Computed mean nearest-neighbour distance and minimum direct gap for crystals of space group C2/m

Here are 12 crystals of space group C2/m, each with its mean nearest-neighbour distance and minimum direct gap as calculated with WC in SIESTA 5.4.2.

```
crystal    mean nearest-neighbour distance (Å)  minimum direct gap (eV)
ZrHf4O10                                 2.177                     3.60
Rb2K3Cl5                                 3.219                     5.35
Lu2ScAlO6                                1.975                     3.80
Sc2O3                                    2.027                     3.90
Ba4HfSnO8                                2.232                     3.23
Ba2TaBiO6                                2.165                     2.50
Al2O3                                    1.796                     4.76
Y2AlN3                                   2.196                     0.52
ScAlGa2O6                                1.865                     1.66
AgNbO3                                   1.987                     1.64
ZnSiO3                                   1.771                     2.98
Ba2LaVO6                                 2.106                     1.65
```

There is no obvious link between the mean nearest-neighbour distance and the minimum direct gap here. Ba2TaBiO6 and Y2AlN3 have nearly the same mean nearest-neighbour distance (2.165 Å and 2.196 Å) but clearly different minimum direct gap (2.50 eV and 0.52 eV). The mean nearest-neighbour distance is largest for Rb2K3Cl5 (3.219 Å) and smallest for ZnSiO3 (1.771 Å).